Crystals of space group Amm2 that contain antimony and their lattice parameter b, minimum optical phonon frequency and lattice parameter a

The lattice parameter b, minimum optical phonon frequency and lattice parameter a given here for 13 crystals of space group Amm2 that contain antimony are calculated values, obtained with r2SCAN in the unnamed plane-wave code.

| crystal | b (Å) | min. optical phonon at Γ (cm⁻¹) | a (Å) |
|---|---|---|---|
| Al2Ga2SbP3 | 7.9863 | 58 | 3.9863 |
| Ga4SbAs3 | 8.1919 | 48 | 4.0991 |
| Al2Ga2SbAs3 | 8.2073 | 52 | 4.1025 |
| Al2In2SbP3 | 8.2405 | 55 | 4.1490 |
| Al2In2SbAs3 | 8.5158 | 40 | 4.2321 |
| Ga4Sb3As | 8.5209 | 46 | 4.2607 |
| Al4Sb3As | 8.5658 | 56 | 4.2821 |
| In4SbAsP2 | 8.6585 | 38 | 4.3222 |
| AlGa3Sb4 | 8.6918 | 46 | 4.3463 |
| In4SbAs3 | 8.8201 | 37 | 4.3989 |
| AlGa2InSb4 | 8.8349 | 37 | 4.4181 |
| Al3InSb4 | 8.8678 | 40 | 4.4322 |
| In4Sb3As | 9.1252 | 33 | 4.5597 |

With 58 cm⁻¹, the minimum optical phonon frequency of Al2Ga2SbP3 is the highest in the table. That of In4Sb3As, 33 cm⁻¹, is the lowest. Crystals with a higher minimum optical phonon frequency tend to have a smaller lattice parameter b. An exception is formed by Al4Sb3As and Ga4SbAs3: Al4Sb3As has the higher minimum optical phonon frequency (56 cm⁻¹ against 48 cm⁻¹), yet its lattice parameter b is larger (8.5658 Å against 8.1919 Å). Likewise, AlGa3Sb4 is found to have a higher minimum optical phonon frequency than Al2In2SbAs3, 46 cm⁻¹ as opposed to 40 cm⁻¹, while its lattice parameter b is nevertheless larger, with 8.6918 Å for AlGa3Sb4 and 8.5158 Å for Al2In2SbAs3.